For 11 crystals of space group P-4m2 I give here the densities of states near the Fermi level. The values come from my own calculations with LDA, run in GPAW. Before these calculations I relaxed the crystal structures with a different method, r2SCAN. I did not calculate the mean atomic mass: it follows from the formula alone.

| crystal | DOS within 0.2 eV of the Fermi level (states/eV per atom) | mean atomic mass (u) |
|---|---|---|
| Li3MgTl4 | 0.433 | 107.8 |
| Li3MgIn4 | 0.383 | 63.1 |
| Ta5NbSb2 | 0.383 | 155.1 |
| CdPbP2 | 0.113 | 95.4 |
| Si7C | 0.046 | 26.1 |
| Mg2Co3Ni3C2 | 0.622 | 42.6 |
| Mg2Co3Pd3C2 | 0.593 | 56.9 |
| Ti2CuSb3 | 0.788 | 87.4 |
| Mg2Co3Cu3C2 | 0.572 | 44.0 |
| AgBi3As2Te2 | 0.359 | 142.5 |
| In2SbN | 0.422 | 91.4 |

The density of states near the Fermi level ranges from 0.046 states/eV per atom for Si7C to 0.788 states/eV per atom for Ti2CuSb3. Between mean atomic mass and density of states near the Fermi level there is no evident link in these data. I compared the 3 crystals that contain cobalt with the remainder. Their mean density of states near the Fermi level is 0.596 states/eV per atom, that of the others 0.366 states/eV per atom.